Below are the mean nearest-neighbour distance and formation energy of 8 crystals of space group C2/m. Each value was computed with PBEsol in CP2K.

| crystal | mean nearest-neighbour distance (Å) | formation energy (eV/atom) |
|---|---|---|
| Co2NiPtSi8 | 2.310 | -0.505 |
| Nb2Se5 | 2.405 | -0.330 |
| Sc3Al2N5 | 2.088 | -1.763 |
| Tl2BiSbTe4 | 3.176 | -0.243 |
| Sc2GaN3 | 2.177 | -1.469 |
| Zr4ZnPt | 2.867 | -0.475 |
| Sn5PbTe6 | 3.179 | -0.378 |
| Nb2WSnS8 | 2.445 | -0.828 |

With some exceptions, the crystals with larger mean nearest-neighbour distances are also those with higher formation energies. The tendency does not hold for Zr4ZnPt and Nb2Se5. The mean nearest-neighbour distance of Zr4ZnPt, 2.867 Å, is larger than that of Nb2Se5, 2.405 Å, but its formation energy, -0.475 eV/atom, is lower than the -0.330 eV/atom of Nb2Se5. Tl2BiSbTe4 has the highest formation energy in the table (-0.243 eV/atom). The lowest formation energy is found for Sc3Al2N5 (-1.763 eV/atom).